## Results for films with (010) faces: work function, mean nearest-neighbour distance and surface energy

Below are 17 films with (010) faces, each with its work function, mean nearest-neighbour distance and surface energy as calculated with PBE in the unnamed code.

\begin{tabular}{lrrrrr}
\hline
crystal & crystal structure & film & work function (eV) & mean nearest-neighbour distance (Å) & surface energy (J/m²) \\
\hline
AuPdSn8(010) & C222 & 17.7 Å & 3.986 & 2.8194 & 0.326 \\
Mg3ZnIn2(010) & P-62m & 5.0 Å & 3.943 & 2.9882 & 0.558 \\
KEuAl2Au2(010) & Cm & 9.7 Å & 3.178 & 2.7753 & 0.574 \\
Pt3Te4Se2(010) & Cm & 7.9 Å & 4.799 & 2.5592 & 0.692 \\
NaY2ScS4(010) & C2/m & 9.7 Å & 2.591 & 2.6312 & 0.927 \\
TiSi(010) & Cmmm & 12.6 Å & 3.583 & 2.6421 & 1.149 \\
ZrHfNbN3(010) & Imm2 & 9.0 Å & 2.465 & 2.2040 & 1.415 \\
TiAl6Mo(010) & C2/m & 7.6 Å & 4.381 & 2.6635 & 1.826 \\
W2MoN3(010) & Cm & 7.2 Å & 4.494 & 2.1167 & 1.831 \\
WSiGe(010) & Pmmn & 12.1 Å & 4.479 & 2.6178 & 1.880 \\
Fe2CoPt(010) & Immm & 6.4 Å & 5.000 & 2.4774 & 1.905 \\
NiPtSi2(010) & Pmc2\_1 & 11.7 Å & 4.697 & 2.3347 & 1.962 \\
TiVSi4(010) & Amm2 & 3.5 Å & 4.561 & 2.4512 & 2.010 \\
FeNi(010) & Cmmm & 21.5 Å & 4.610 & 2.4971 & 2.229 \\
Co9Cu(010) & Amm2 & 6.3 Å & 4.486 & 2.4155 & 2.557 \\
Hf2CN(010) & C2/m & 6.5 Å & 3.392 & 2.1458 & 3.163 \\
VFeB2(010) & Amm2 & 9.0 Å & 4.431 & 1.9521 & 3.605 \\
\hline
\end{tabular}

The largest mean nearest-neighbour distance belongs to Mg3ZnIn2(010) (2.9882 Å), the smallest to VFeB2(010) (1.9521 Å). Ranking the crystals by surface energy and by mean nearest-neighbour distance gives broadly opposite orders, with a higher surface energy usually meaning a smaller mean nearest-neighbour distance. Counter to this tendency, the mean nearest-neighbour distance of FeNi(010) (2.4971 Å) is larger than that of ZrHfNbN3(010) (2.2040 Å), even though the surface energy of FeNi(010) is higher (2.229 J/m² vs 1.415 J/m²). A close match in surface energy (1.826 J/m² for TiAl6Mo(010), 1.831 J/m² for W2MoN3(010)) comes with a clear difference in mean nearest-neighbour distance (2.6635 Å for TiAl6Mo(010), 2.1167 Å for W2MoN3(010)).